Computed work function, density of states near the Fermi level and maximum atomic spin moment of films that contain iron

We run r2SCAN+rVV10 calculations in VASP on 20 films that contain iron and collect their work function, density of states near the Fermi level and maximum atomic spin moment in the table below. The structures we start from come out of an earlier relaxation with PBEsol, not with the method used here.

| crystal | crystal structure | film | work function (eV) | DOS within 0.2 eV of the Fermi level (states/eV per atom) | max. spin moment of an atom (μB) |
|---|---|---|---|---|---|
| MnFeCoNi(110) | Pmm2 | 4.0 Å | 4.53 | 0.70 | 3.89 |
| MnFeNi(110) | I4mm | 3.4 Å | 4.45 | 0.56 | 3.89 |
| Fe2PdPt(100) | I4/mmm | 3.8 Å | 4.73 | 0.72 | 3.32 |
| TiFeRu2(110) | – | 9 Å, Fe at the surface | 4.64 | 0.59 | 3.30 |
| FePd(10-10) | NiAs type | 7.0 Å | 4.91 | 0.74 | 3.19 |
| FeNi(11-20) | WC type | 8.6 Å | 4.29 | 0.61 | 3.15 |
| Fe4Co(001) | I4/mmm | 21.1 Å | 3.86 | 0.58 | 3.10 |
| Fe3Pd(111) | Cu3Au type | 8.5 Å | 4.92 | 1.03 | 3.08 |
| Fe3NiPd(001) | – | 13 Å, Pd at the surface | 4.54 | 0.61 | 3.05 |
| Fe3NiPt(001) | – | 13 Å, Pt at the surface | 4.96 | 0.60 | 3.04 |
| FeRu(001) | Fd-3m | 3.7 Å | 4.69 | 1.18 | 2.95 |
| FeCoB(110) | Fmmm | 7.1 Å | 4.34 | 0.60 | 2.95 |
| Fe3Ni2(001) | – | 13 Å, Ni at the surface | 4.42 | 0.75 | 2.88 |
| Fe3CoNi(001) | – | 13 Å, Co at the surface | 4.16 | 0.70 | 2.82 |
| Fe2B(101) | I4/mcm | 6.4 Å | 4.23 | 0.41 | 2.80 |
| AlFe3(111) | Cu3Au type | 8.3 Å | 4.89 | 0.68 | 2.71 |
| Fe3Ge(111) | Cu3Au type | 8.3 Å | 4.72 | 0.69 | 2.70 |
| FeW3(110) | Fm-3m | 8.7 Å | 4.94 | 0.85 | 2.61 |
| FeSb2(010) | Pnnm | 9.6 Å | 4.87 | 0.56 | 2.36 |
| FeB4(010) | Pnnm | 13.2 Å | 5.82 | 0.20 | 0.98 |

Sorting by density of states near the Fermi level doesn't sort the crystals by work function in any clear way. FeRu(001) has the highest density of states near the Fermi level in the table, 1.18 states/eV per atom, and FeB4(010) has the lowest, 0.20 states/eV per atom. Averaging the density of states near the Fermi level over the 3 crystals that contain boron gives 0.40 states/eV per atom. Over the remaining crystals it gives 0.71 states/eV per atom.